We report the volume per atom and formation energy of 16 crystals of space group P4/mmm that contain palladium. All values were obtained from r2SCAN calculations performed with the unnamed code.

```json
[
  {"crystal": "Al2Pd9Ge", "volume per atom (Å³)": 14.605, "formation energy (eV/atom)": -0.52},
  {"crystal": "Cs2PdBr4", "volume per atom (Å³)": 42.861, "formation energy (eV/atom)": -1.50},
  {"crystal": "HfAlPd6", "volume per atom (Å³)": 15.168, "formation energy (eV/atom)": -0.76},
  {"crystal": "K2PdCl4", "volume per atom (Å³)": 29.229, "formation energy (eV/atom)": -1.62},
  {"crystal": "NiPdSn4", "volume per atom (Å³)": 21.392, "formation energy (eV/atom)": -0.23},
  {"crystal": "In6Pd", "volume per atom (Å³)": 24.471, "formation energy (eV/atom)": -0.16},
  {"crystal": "ZrHfPd6", "volume per atom (Å³)": 15.879, "formation energy (eV/atom)": -0.85},
  {"crystal": "Pd2SiGe", "volume per atom (Å³)": 15.196, "formation energy (eV/atom)": -0.22},
  {"crystal": "AgPd2Sn", "volume per atom (Å³)": 16.878, "formation energy (eV/atom)": -0.32},
  {"crystal": "NiPdSi4", "volume per atom (Å³)": 14.458, "formation energy (eV/atom)": -0.23},
  {"crystal": "HfTiPd6", "volume per atom (Å³)": 15.264, "formation energy (eV/atom)": -0.77},
  {"crystal": "CuPd2Sn", "volume per atom (Å³)": 15.410, "formation energy (eV/atom)": -0.32},
  {"crystal": "HfFePd6", "volume per atom (Å³)": 15.125, "formation energy (eV/atom)": -0.52},
  {"crystal": "Mn2PdIr", "volume per atom (Å³)": 14.484, "formation energy (eV/atom)": -0.42},
  {"crystal": "AuPdSn4", "volume per atom (Å³)": 23.936, "formation energy (eV/atom)": -0.19},
  {"crystal": "AuPd2Sn", "volume per atom (Å³)": 16.914, "formation energy (eV/atom)": -0.33}
]
```

The formation energy and the volume per atom do not appear to be correlated in any systematic way for these crystals.